For 11 selenium vacancies, we calculated the outward shift of the neighbours, gap between filled and empty levels and maximum shift of a host atom with PBE+D3(BJ), using GPAW 26.7.0, and gathered the results in the table.

\begin{tabular}{lrrrrr}
\hline
crystal & crystal structure & defect & mean outward shift of neighbours (Å) & gap between filled and empty levels (eV) & max. shift of a host atom (Å) \\
\hline
Ga2In2Se3S & P3m1 & Se vacancy (site 2 of 3), cell of 31 atoms & -0.124 & 0.35 & 0.4 \\
HfSe2 & CdI2 type & Se vacancy, +0.8\% biaxial strain in the (0001) plane, cell of 26 atoms & 0.316 & 0.00 & 0.3 \\
W4TeSe7 & P3m1 & Se vacancy (site 7 of 7), cell of 35 atoms & -0.117 & 0.55 & 0.1 \\
Al4Se3S & P3m1 & Se vacancy (site 1 of 3), cell of 31 atoms & -0.253 & 0.74 & 0.3 \\
Ga4TeSe3 & P3m1 & Se vacancy (site 1 of 3), cell of 31 atoms & -0.162 & 0.07 & 0.2 \\
WMoSe4 & P-6m2 & Se vacancy (next to 3 Mo), −1.6\% biaxial strain in the (0001) plane, cell of 23 atoms & -0.049 & 0.31 & 0.1 \\
GaSe & P-6m2 & Se vacancy (site 2 of 2), cell of 31 atoms & -0.209 & 0.23 & 0.2 \\
YGaSe3 & P3m1 & Se vacancy (next to 3 Ga), cell of 34 atoms & -0.035 & 0.43 & 0.7 \\
BiSe & P-3m1 & Se vacancy (site 1 of 3), cell of 35 atoms & -0.253 & 0.00 & 0.3 \\
W2Se3S & P-3m1 & Se vacancy (site 3 of 3), cell of 35 atoms & -0.057 & 0.11 & 0.1 \\
ZrSnSe2S2 & Pm & Se vacancy (next to 2 Sn and 1 Zr), cell of 23 atoms & 0.199 & 0.03 & 0.3 \\
\hline
\end{tabular}

There is no clear trend linking gap between filled and empty levels and outward shift of the neighbours among these crystals.